Using PBEsol in VASP 6.6.1, we computed the maximum atomic spin moment and mean nearest-neighbour distance of 20 crystals that contain manganese. The table summarizes these results. The mean atomic mass follows from the composition. It is not an output of the calculations.

```
crystal             max. spin moment of an atom (μB)  mean nearest-neighbour distance (Å)  mean atomic mass (u)
Ba2MnCdO4 (P4/mmm)                              2.58                                 2.22                  63.3
MnMo2Si (Heusler)                               1.85                                 2.60                  68.7
TaV2Mn3Sn2 (Amm2)                               1.78                                 2.57                  85.6
MnAlInNi (P4/mmm)                               2.41                                 2.58                  63.9
MnBe3Se4 (P-43m)                                4.13                                 2.28                  49.7
Li2MnF4 (Cmmm)                                  4.55                                 1.89                  20.7
HfMn5O6 (P-6)                                   4.17                                 2.04                  45.8
MnCoNi2 (Pmm2)                                  2.87                                 2.45                  57.8
VMnO4 (Cmmm)                                    2.62                                 1.88                  28.3
MnCuPd2 (Heusler)                               3.83                                 2.60                  82.8
Mn4FeCuS8 (F-43m)                               2.40                                 2.20                  42.5
MnCr2Sb3 (P-3m1)                                2.77                                 2.68                  87.4
MnZnTe2 (P4/mmm)                                3.93                                 2.82                  93.9
MnHg (CsCl type)                                3.71                                 2.82                 127.8
MnHO2 (Pnma)                                    3.67                                 1.38                  22.0
MnCoNiPt (Imma)                                 2.90                                 2.54                  91.9
MgMn2O4 (I4_1/a)                                3.62                                 1.93                  28.3
Mn3CuAs2 (P4mm)                                 3.07                                 2.41                  63.0
MnCo2Ni4Ru (Pmm2)                               2.86                                 2.47                  63.6
Mn2SiTeO7 (Cm)                                  3.65                                 1.81                  34.3
```

Knowing the maximum atomic spin moment of a crystal here does not indicate its mean atomic mass in any clear way. The maximum atomic spin moment barely separates MnHg (3.71 μB) from MnHO2 (3.67 μB). The mean atomic mass does, with 127.8 u against 22.0 u.

Such calculations leave open whether each of these crystals can be made. Some are so far known only on paper.